Young's modulus, band gap, linear thermal expansion coefficient at 300 K and entropy at 298 K, crystals that contain aluminium

This table gives 13 crystals that contain aluminium with their Young's modulus, band gap, linear thermal expansion coefficient at 300 K and entropy at 298 K, calculated in VASP 6.6.1 with PBEsol.

```
crystal,structure,Young's modulus (GPa),band gap (eV),linear thermal expansion at 300 K (×10⁻⁶/K),entropy at 298 K (J/(K·mol of atoms))
AlGaAg2Te4,I-4,48,0.6,6.09,42.96
Al2Os,I4/mmm,361,0.3,7.17,23.02
TiAl3,Cu3Au type,183,0.0,11.63,22.89
Al2NiRh,P4/mmm,224,0.0,10.34,25.81
Al3Ag,P-6m2,95,0.0,18.70,31.89
Sc2AlNi3,P-3m1,142,0.0,12.64,31.43
Al4Ni3Os,Im-3m,224,0.0,9.99,25.76
Be2AlRh3,P-3m1,296,0.0,8.53,22.80
AlAg,I4_1/amd,40,0.0,20.49,37.55
AlWB,Cmcm,381,0.0,6.56,19.30
TiAlN2,P4/mmm,478,0.0,7.42,13.20
Y2ScAlN4,R-3m,289,0.2,9.46,17.96
AlNi,Pmmn,184,0.0,11.21,25.61
```

Young's modulus spans from 40 GPa for AlAg to 478 GPa for TiAlN2. A higher Young's modulus generally goes with a lower entropy at 298 K here, though not in every case.

Compare Al2NiRh and TiAl3. Al2NiRh has a higher Young's modulus (224 GPa vs 183 GPa), but its entropy at 298 K is higher: 25.81 J/(K·mol of atoms) vs 22.89 J/(K·mol of atoms). Likewise, Al2Os has a higher Young's modulus than Y2ScAlN4 (361 GPa vs. 289 GPa) but a higher entropy at 298 K (23.02 J/(K·mol of atoms) vs. 17.96 J/(K·mol of atoms)).